# Values of formation energy and volume per atom in crystals of space group Pm that contain nitrogen

For 13 crystals of space group Pm that contain nitrogen, the formation energy and volume per atom given below were calculated with PET-OMAD-S using UPET 0.3.1.

| crystal | formation energy (eV/atom) | volume per atom (Å³) |
|---|---|---|
| YSc4InN6 | -1.6469 | 11.900 |
| HfSi4GeN8 | -1.0329 | 11.786 |
| TiTa2CN2 | -1.0317 | 11.114 |
| Si2GeN4 | -0.8814 | 11.080 |
| Al2InBN4 | -0.7838 | 10.412 |
| Ge2SiN4 | -0.5393 | 11.706 |
| MgSiGeSnN4 | -0.5004 | 12.633 |
| InAlN2 | -0.4666 | 10.456 |
| AlGa3AsN3 | -0.4583 | 13.500 |
| HfGe5N8 | -0.3779 | 13.065 |
| SiGeSn4N8 | -0.0487 | 14.748 |
| Ge2SnN4 | -0.0192 | 13.536 |
| GeSn5N8 | 0.1597 | 15.543 |

GeSn5N8 shows the highest formation energy in the table (0.1597 eV/atom), while YSc4InN6 shows the lowest formation energy (-1.6469 eV/atom). The formation energy and the volume per atom tend to rise together in this table. Take InAlN2 and YSc4InN6. The formation energy of InAlN2 is higher, -0.4666 eV/atom against -1.6469 eV/atom, but its volume per atom, 10.456 Å³, is smaller than that of YSc4InN6, 11.900 Å³.